Calculated band gap, electron affinity and mean nearest-neighbour distance for films with (11-20) faces that contain fluorine

For 8 films with (11-20) faces that contain fluorine I calculated the band gap, electron affinity and mean nearest-neighbour distance with r2SCAN, using the unnamed plane-wave code. The results are in the table.

```
crystal             crystal structure                     film  band gap (eV)  electron affinity (eV)  mean nearest-neighbour distance (Å)
KNaY2F8(11-20)                      –   8 Å, Na at the surface           7.29                     1.0                               2.2250
KYF4(11-20)                         –    8 Å, K at the surface           7.24                     0.8                               2.2517
CsKY2F8(11-20)                      –   8 Å, Cs at the surface           7.19                     0.6                               2.2755
Li2ClF(11-20)                    P3m1                   14.2 Å           6.19                     1.5                               1.9440
KCaCO3F(11-20)                  P-6m2                    5.2 Å           4.69                     1.3                               1.7721
Sr4Ca6S5F10(11-20)                  –  10 Å, Sr at the surface           3.22                     0.9                               2.4291
BaNiF6(11-20)                    R-3m                    7.3 Å           2.18                     6.9                               1.8951
MnNiF6(11-20)                     R-3                    4.9 Å           0.37                     8.0                               1.7891
```

On the whole, the band gap is smaller where the electron affinity is larger. KNaY2F8(11-20) and CsKY2F8(11-20) go against this. KNaY2F8(11-20) has the larger electron affinity of the two, 1.0 eV compared with 0.6 eV, but its band gap, 7.29 eV, is larger than the 7.19 eV of CsKY2F8(11-20).